The table lists the density and band gap of 10 crystals that contain tellurium. All values were calculated with HSE06 in the unnamed code.

```
crystal	structure	density (g/cm³)	band gap (eV)
LaBiTeO2	I4mm	7.986	1.4
PbTe	CsCl type	8.892	0.0
Mg3HgTe4	P-43m	4.767	2.0
Zn2BeTeSe2	P3m1	5.147	2.3
MgCd5Te6	Pm	5.332	1.8
CdCuAgSiTe4	I-4	5.710	1.2
Y5ScAs3Te3	Cm	5.825	0.0
CdAg2SnTe3S	P1	5.664	1.0
Ga3CuP2Te2	P-4m2	5.154	1.1
NiTeSe	P3m1	7.152	0.0
```

The density ranges from 4.767 g/cm³ for Mg3HgTe4 to 8.892 g/cm³ for PbTe. The band gap tends to be smaller in crystals whose density is higher.

An exception is LaBiTeO2. Its density is higher than that of CdAg2SnTe3S (7.986 g/cm³ against 5.664 g/cm³), but its band gap is larger: 1.4 eV against 1.0 eV. The density of Zn2BeTeSe2 (5.147 g/cm³) is close to that of Ga3CuP2Te2 (5.154 g/cm³). The band gap, however, is 2.3 eV for Zn2BeTeSe2 and 1.1 eV for Ga3CuP2Te2.